For 7 crystals that contain sulfur, the band gaps given below were obtained from HSE06@PBE calculations carried out in GPAW 26.7.0. All values refer to crystal structures that had been relaxed with LDA in an earlier step. No calculation is needed for the mean atomic mass, which follows from the composition given by the formula.

```
crystal      structure  band gap (eV)  mean atomic mass (u)
MgZn2S3             Cm          3.762                 41.87
Cs4WSO6             P3          3.534                 70.29
Mg2ZrSnS2O4       I4/m          3.382                 38.67
Ga2S3               Cc          3.065                 47.13
NaAg2PS4       P-42_1m          2.604                 49.74
BaSnS2          P2_1/c          2.333                 80.04
Ag3AuS2            R32          1.940                 97.45
```

The largest band gap in the table belongs to MgZn2S3 (3.762 eV), the smallest band gap to Ag3AuS2 (1.940 eV). A higher mean atomic mass is, for most entries, accompanied by a smaller band gap. The trend does not hold for Cs4WSO6 and Ga2S3. Although the mean atomic mass of Cs4WSO6, 70.29 u, is higher than that of Ga2S3, 47.13 u, the band gap of Cs4WSO6 (3.534 eV) is larger than that of Ga2S3 (3.065 eV).